The table below lists the electron affinity, ionisation energy and minimum direct gap of 7 films that contain oxygen, as calculated with r2SCAN+rVV10 in VASP. The atomic positions and cell shapes had been optimized beforehand with LDA.

| crystal | crystal structure | film | electron affinity (eV) | ionisation energy (eV) | minimum direct gap (eV) |
|---|---|---|---|---|---|
| LiNb2HO6(0001) | – | 9 Å, H at the surface | 4.38 | 8.2 | 3.954 |
| SiO2(001) | P4_12_12 | 8.5 Å | 3.90 | 8.2 | 4.379 |
| TiO2(110) | I4_1/amd | 6.6 Å | 4.12 | 6.8 | 2.642 |
| KNO3(010) | Pnma | 10.6 Å | 3.54 | 6.5 | 2.935 |
| Ta2O5(010) | Cmmm | 19.4 Å | 4.49 | 5.9 | 2.417 |
| MgO(110) | zinc blende | 11.2 Å | 2.25 | 5.8 | 3.762 |
| RbLiO(11-20) | P6_3/mmc | 6.8 Å | 0.65 | 2.0 | 1.352 |

At the upper end of the range of minimum direct gaps stands SiO2(001) with 4.379 eV, and at the lower end RbLiO(11-20) with 1.352 eV. A larger minimum direct gap is usually accompanied by a higher ionisation energy in this table. Not every crystal fits. MgO(110) has a larger minimum direct gap than TiO2(110) (3.762 eV against 2.642 eV), but a lower ionisation energy (5.8 eV against 6.8 eV).